# Point defects in crystals that contain mercury: distance to the site's neighbours, change in volume per atom and maximum gap near the Fermi level

I computed distance to the site's neighbours, change in volume per atom and maximum gap near the Fermi level for 11 point defects in crystals that contain mercury with r2SCAN, using VASP 6.6.1. The results are in the table.

```
crystal	crystal structure	defect	mean distance to neighbours (Å)	change in volume (%)	max. gap near the Fermi level (eV)
ZnHgS2	Cm	16.7% Al	2.2751	-1.08	1.160
Cd5HgS6	Pm	Al-doped, cell of 24 atoms	2.2932	-0.81	1.164
Cd3HgS4	P-43m	Au-doped, cell of 32 atoms	2.4769	-0.86	0.660
Cd2HgSe3	I-4m2	As-doped, cell of 30 atoms	2.5886	-0.24	0.298
In3Ag3Hg2Te8	P-4	Al-doped, cell of 32 atoms	2.6613	-0.16	0.355
Zn3HgTe4	P3m1	16.7% Al	2.6764	2.04	0.292
ZnCd2HgTe4	P3m1	Sb-doped, cell of 32 atoms	2.6953	-0.41	0.496
HgCdTe2	P-4m2	Li-doped, cell of 32 atoms	2.7309	-1.31	0.478
Cd3HgSe2S2	Pmm2	Sb-doped, cell of 32 atoms	2.7317	1.89	0.346
Hg3S2Cl2	I2_13	25% Se	2.7809	-0.51	1.211
MgCd2Hg2Te5	I-4m2	Bi-doped, cell of 30 atoms	2.8314	0.47	0.344
```

The maximum gap near the Fermi level ranges from 0.292 eV for Zn3HgTe4 with 16.7% Al to 1.211 eV for Hg3S2Cl2 with 25% Se. Where the maximum gap near the Fermi level is larger, the change in volume per atom is mostly smaller.

Compare Hg3S2Cl2 with 25% Se and Li-doped HgCdTe2. The maximum gap near the Fermi level of Hg3S2Cl2 with 25% Se is larger (1.211 eV against 0.478 eV), but its change in volume per atom, -0.51 %, is larger than that of Li-doped HgCdTe2, -1.31 %. I also find Sb-doped Cd3HgSe2S2 and As-doped Cd2HgSe3 out of line. With 0.346 eV for Sb-doped Cd3HgSe2S2 and 0.298 eV for As-doped Cd2HgSe3, Sb-doped Cd3HgSe2S2 has the larger maximum gap near the Fermi level. Its change in volume per atom, 1.89 %, is still larger than that of As-doped Cd2HgSe3, -0.24 %.